### Listing of defect formation energy, outward shift of the neighbours and maximum shift of a host atom for phosphorus vacancies in crystals that contain nitrogen

The table lists defect formation energy, outward shift of the neighbours and maximum shift of a host atom for 9 phosphorus vacancies in crystals that contain nitrogen, calculated with r2SCAN in the unnamed plane-wave code.

```
crystal,crystal structure,defect,defect formation energy (eV),mean outward shift of neighbours (Å),max. shift of a host atom (Å)
Ga4P3N,P-4m2,"P vacancy (site 1 of 2), cell of 31 atoms",3.39,-0.11,0.112
AlGa6P4N3,R3m,"P vacancy (site 1 of 4), cell of 41 atoms",2.47,-0.19,0.323
Al2In5P5N2,Imm2,"P vacancy (site 5 of 5), cell of 27 atoms",2.27,-0.21,0.363
In4As2PN,R3m,"P vacancy, cell of 31 atoms",2.25,-0.14,0.666
Ga4PN3,P-43m,"P vacancy, cell of 63 atoms",1.91,-0.19,0.186
Ga5AsP2N2,R3m,"P vacancy (site 2 of 2), cell of 39 atoms",2.95,-0.11,0.206
Al2In2PN3,Cm,"P vacancy, cell of 31 atoms",2.63,-0.14,0.459
In4PN3,P-43m,"P vacancy, cell of 31 atoms",1.30,-0.22,0.224
In4SbPN2,Cm,"P vacancy, cell of 31 atoms",-0.02,-0.29,0.650
```

A higher defect formation energy mostly goes with a larger outward shift of the neighbours. Exceptions exist, among them the P vacancy in AlGa6P4N3 and the P vacancy in In4As2PN. The defect formation energy of the P vacancy in AlGa6P4N3 is higher (2.47 eV versus 2.25 eV), while its outward shift of the neighbours is smaller (-0.19 Å versus -0.14 Å). Of the crystals listed, 5 contain indium. Their mean defect formation energy is 1.69 eV, that of the others 2.68 eV. The defect formation energy ranges from -0.02 eV for the P vacancy in In4SbPN2 to 3.39 eV for the P vacancy in Ga4P3N.

Each defect is neutral. Atoms removed or added are exchanged with the pure elements.